Computed band gap on the k-point mesh and maximum atomic spin moment across crystals that contain manganese

Calculations with r2SCAN in VASP give the band gap on the k-point mesh and maximum atomic spin moment of 13 crystals that contain manganese, collected in the table below. These values rest on structures that had already been relaxed with a different method, PBE+U. Zero stands for any gap under 0.1 eV. No calculation was needed for the mean atomic mass, which the formula determines.

| crystal | structure | mean atomic mass (u) | gap on the k-point mesh (eV) | max. spin moment of an atom (μB) |
|---|---|---|---|---|
| Cs2KMn2F7 | I4/mmm | 46 | 3.6 | 4.6 |
| Na2MnP2O7 | Imma | 23 | 2.3 | 4.5 |
| V2MnSnO6 | P2_1/m | 37 | 0.5 | 4.5 |
| TiMnO3 | R-3 | 30 | 2.2 | 4.5 |
| V3MnCu2O8 | P31c | 33 | 0.2 | 4.4 |
| Li5Mn5Ni2O12 | C2 | 26 | 0.6 | 4.3 |
| K5Mn2FeO6 | I-42d | 33 | 0.7 | 4.2 |
| Mn2In3CoO9 | Cmc2_1 | 44 | 0.6 | 3.6 |
| Sr3LaMn2O8 | Amm2 | 46 | 0.0 | 3.4 |
| Sr4ScMn2O9 | Fmm2 | 41 | 0.0 | 3.4 |
| MnCuO3 | R-3 | 33 | 0.0 | 3.1 |
| MnCrBiO6 | P4_2nm | 46 | 0.0 | 2.8 |
| Rb3VMn2O8 | P-3m1 | 39 | 0.0 | 2.6 |

Where the maximum atomic spin moment is larger, the band gap on the k-point mesh is mostly larger too. V2MnSnO6 and K5Mn2FeO6 go against this tendency. V2MnSnO6 has the larger maximum atomic spin moment (4.5 μB against 4.2 μB), yet its band gap on the k-point mesh is smaller than that of K5Mn2FeO6: 0.5 eV compared with 0.7 eV.

A further case is V3MnCu2O8 set beside Mn2In3CoO9. Here the larger maximum atomic spin moment belongs to V3MnCu2O8, 4.4 μB against 3.6 μB, yet V3MnCu2O8 comes out with a band gap on the k-point mesh of 0.2 eV, which is smaller than the 0.6 eV of Mn2In3CoO9. Cs2KMn2F7 tops the list for maximum atomic spin moment with 4.6 μB, while Rb3VMn2O8 comes last with 2.6 μB.